# Calculated density, volume per atom and formation energy for crystals with the cubic Laves structure

For each of 12 crystals with the cubic Laves structure, the table gives the density, volume per atom and formation energy as calculated with PBEsol in GPAW.

| crystal | density (g/cm³) | volume per atom (Å³) | formation energy (eV/atom) |
|---|---|---|---|
| ZrIr2 | 15.98 | 16.479 | −0.6771 |
| Au2Bi | 15.81 | 21.105 | −0.0636 |
| SrPt2 | 13.56 | 19.502 | −0.8158 |
| TaCo2 | 13.47 | 12.283 | −0.2620 |
| Au2Ge | 13.35 | 19.342 | 0.2238 |
| TaZn2 | 12.05 | 14.319 | −0.1263 |
| NbCo2 | 9.52 | 12.259 | −0.2037 |
| Fe2Ni | 8.37 | 11.271 | 0.2042 |
| ZrMn2 | 8.02 | 13.875 | −0.2445 |
| YCo2 | 7.81 | 14.657 | −0.2045 |
| MgZn2 | 5.41 | 15.870 | −0.1372 |
| CaLi2 | 1.09 | 27.342 | −0.0179 |

Knowing the density of a crystal in this set says little about its volume per atom. Density is the mean atomic mass divided by the volume per atom. With the mass in u and the volume in Å³, multiplying by 1.6605 gives g/cm³.